Table of effective hole mass, effective electron mass and band gap for crystals that contain oxygen

The effective hole mass, effective electron mass and band gap of 8 crystals that contain oxygen are given below. These values come from calculations with LAK in VASP. The geometries used here come from an earlier relaxation with PBE. One column is not a calculated result. The mean atomic mass follows from the formula of each crystal.

\begin{tabular}{lrrrr}
\hline
crystal & hole mass (mₑ) & electron mass (mₑ) & mean atomic mass (u) & band gap (eV) \\
\hline
Sn3PbO8 (Cmmm) & 1.58 & 0.2 & 57.6 & 0.72 \\
SrPbS2O6 (Pm) & 1.58 & 1.1 & 45.5 & 4.16 \\
GeSnO4 (P2\_1/c) & 1.52 & 0.2 & 42.6 & 1.75 \\
SnO2 (rutile) & 1.50 & 0.2 & 50.2 & 1.68 \\
Sr3Zr2O7 (I4/mmm) & 1.45 & 0.6 & 46.4 & 3.87 \\
MgO (P6\_3mc) & 1.18 & 0.4 & 20.2 & 4.29 \\
YAlO3 (R-3c) & 0.99 & 1.0 & 32.8 & 5.80 \\
Mg2Zn3O5 (R3m) & 0.99 & 0.3 & 32.5 & 2.04 \\
\hline
\end{tabular}

Split the table into two groups. The 3 crystals that contain tin have a mean effective hole mass of 1.53 mₑ. The others have a mean of 1.24 mₑ. There is a general trend between the effective hole mass and the mean atomic mass. It is not strict, but a larger effective hole mass mostly means a higher mean atomic mass. An example against the trend is SrPbS2O6 compared with SnO2. With 1.58 mₑ against 1.50 mₑ, SrPbS2O6 has the larger effective hole mass. Its mean atomic mass, however, is lower: 45.5 u against 50.2 u. Likewise, GeSnO4 does not follow the tendency when set beside Sr3Zr2O7. Its effective hole mass of 1.52 mₑ is larger than the 1.45 mₑ of Sr3Zr2O7. Its mean atomic mass of 42.6 u is nevertheless lower than the 46.4 u of Sr3Zr2O7.